**Calculated densities of states near the Fermi level of crystals of space group P3m1**

Using GPAW 26.7.0 with PW91, we calculated the densities of states near the Fermi level of 11 crystals of space group P3m1. The results are tabulated here. The structures used here come from relaxations with PBEsol. Unlike the other columns, the mean atomic mass comes from the formula alone.

```
crystal,DOS within 0.2 eV of the Fermi level (states/eV per atom),mean atomic mass (u)
TaWMo2N4,0.705,77
AlCoAg2,0.625,75
HfCrCN,0.410,64
GaAgSO,0.390,56
Ge4SnC,0.187,70
Ga2AsN,0.135,57
GaIn2As2N,0.108,77
ZnCd2SnO4,0.088,59
Ga2PN,0.077,46
Al4PN3,0.054,23
Ga4PN3,0.054,44
```

Crystals with a higher density of states near the Fermi level tend to have a higher mean atomic mass as well. This does not hold for HfCrCN and GaIn2As2N: HfCrCN has the higher density of states near the Fermi level (0.410 states/eV per atom against 0.108 states/eV per atom), but its mean atomic mass is lower (64 u against 77 u).

An additional deviation involves GaAgSO and ZnCd2SnO4. Despite a higher density of states near the Fermi level of 0.390 states/eV per atom against 0.088 states/eV per atom for ZnCd2SnO4, GaAgSO has a mean atomic mass of 56 u, which is lower than the value of 59 u for ZnCd2SnO4. On average, density of states near the Fermi level is 0.062 states/eV per atom for the 3 crystals that contain phosphorus and 0.331 states/eV per atom for the rest.

Some of these crystals exist only on paper, and calculations of this type cannot tell whether all of them can be made.